## Films with (100) faces that contain nitrogen with their calculated minimum direct gap and electron affinity

Listed are 18 films with (100) faces that contain nitrogen and their minimum direct gap and electron affinity. The calculations used PBE and were carried out in VASP.

```
crystal          crystal structure                     film  minimum direct gap (eV)  electron affinity (eV)
Cs2TeC2SN2(100)                  –   8 Å, Te at the surface                      3.5                   1.607
YSc2InN4(100)                I-4m2                    4.7 Å                      0.9                   2.696
Sc3GaN4(100)                I4/mmm                    6.7 Å                      1.0                   2.818
Lu2Si3N4O3(100)            P-42_1m                    3.8 Å                      2.5                   2.845
Sc5AlN6(100)                  C2/m                   14.1 Å                      0.2                   2.955
Y2ScInN4(100)               I4/mmm                    9.5 Å                      0.4                   3.047
AlInSbN3(100)                    –  10 Å, Sb at the surface                      1.9                   3.115
Al2GaAs2N(100)                Imm2                    3.8 Å                      2.4                   3.502
Sc5InN6(100)                  C2/m                   13.7 Å                      0.3                   3.539
Al2GaP2N(100)                I-4m2                    3.7 Å                      1.4                   3.632
Al3AsN2(100)                  Imm2                    8.2 Å                      1.6                   3.721
Al3As2N(100)                 I-4m2                    3.8 Å                      1.0                   3.905
AlB2N3(100)                  I-4m2                    6.8 Å                      1.5                   3.939
In5AsN4(100)                  Imm2                    3.7 Å                      1.5                   4.022
ZnGeN2(100)                 Pna2_1                    5.5 Å                      1.5                   4.139
GaIn2As2N(100)               I-4m2                    4.0 Å                      0.3                   4.325
AlIn2N3(100)                Cmc2_1                   15.4 Å                      0.8                   4.414
AlGaInN3(100)                    –  10 Å, Ga at the surface                      1.0                   4.507
```

Between the electron affinity and the minimum direct gap, this table shows no clear connection.